### Results for films with (110) faces: electron affinity, ionisation energy and band gap

Each row gives the calculated electron affinity, ionisation energy and band gap for one of 8 films with (110) faces. The calculations used HSE06@PBE, run in GPAW 26.7.0. Prior to the calculations, each structure was relaxed using PBE.

```
crystal      crystal structure              film  electron affinity (eV)  ionisation energy (eV)  band gap (eV)
K3GaP2(110)               C2/c            21.8 Å                   2.221                    3.98            1.8
InP(110)           zinc blende             4.2 Å                   3.363                    5.82            2.5
SiC(110)           zinc blende  14.0 Å, H-capped                   3.034                    5.65            2.6
GaP(110)           zinc blende             3.9 Å                   3.441                    6.07            2.6
Na2Se(110)        antifluorite             4.8 Å                   2.105                    5.00            2.9
SiSe2(110)               I-42d            10.6 Å                   3.906                    6.83            2.9
ZnS(110)           zinc blende             3.9 Å                   3.056                    7.00            3.9
Na4H3F(110)             P4/mmm            12.0 Å                   0.760                    5.10            4.3
```

Where the ionisation energy is higher, the electron affinity is mostly larger too. The trend does not hold for ZnS(110) against GaP(110). Although ZnS(110) has a higher ionisation energy, 7.00 eV compared with 6.07 eV, its electron affinity of 3.056 eV is smaller than the 3.441 eV of GaP(110).